**Films that contain chromium and their mean nearest-neighbour distance and maximum atomic spin moment**

Calculations with PBEsol, run in Quantum ESPRESSO 7.5, provide the mean nearest-neighbour distance and maximum atomic spin moment of the 9 films that contain chromium listed below.

| crystal | crystal structure | film | mean nearest-neighbour distance (Å) | max. spin moment of an atom (μB) |
|---|---|---|---|---|
| CrAu3(111) | Cu3Au type | 7.0 Å | 2.83 | 3.779 |
| CrPdSb2(10-10) | P-3m1 | 10.6 Å | 2.69 | 3.034 |
| CsCrCl3(100) | C2/m | 6.2 Å | 2.59 | 3.309 |
| NaCrSe2(11-20) | R-3m | 3.7 Å | 2.52 | 2.735 |
| ZnCrFeCo(110) | F-43m | 4.1 Å | 2.35 | 2.600 |
| Cr6Co(111) | – | 11 Å, Co at the surface | 2.35 | 1.230 |
| CrPbO4(010) | Cmmm | 13.4 Å | 1.95 | 1.685 |
| TaCrO4(110) | I4_1md | 7.0 Å | 1.90 | 2.271 |
| CrO2(100) | P4_2/mnm | 8.8 Å | 1.82 | 1.742 |

A larger mean nearest-neighbour distance is usually accompanied by a larger maximum atomic spin moment in this table. Not every pair follows the trend. Cr6Co(111), whose mean nearest-neighbour distance is larger than that of TaCrO4(110) (2.35 Å versus 1.90 Å), has a maximum atomic spin moment of 1.230 μB, which is smaller than the 2.271 μB found for TaCrO4(110). The mean nearest-neighbour distance is largest for CrAu3(111), with 2.83 Å, and smallest for CrO2(100), with 1.82 Å.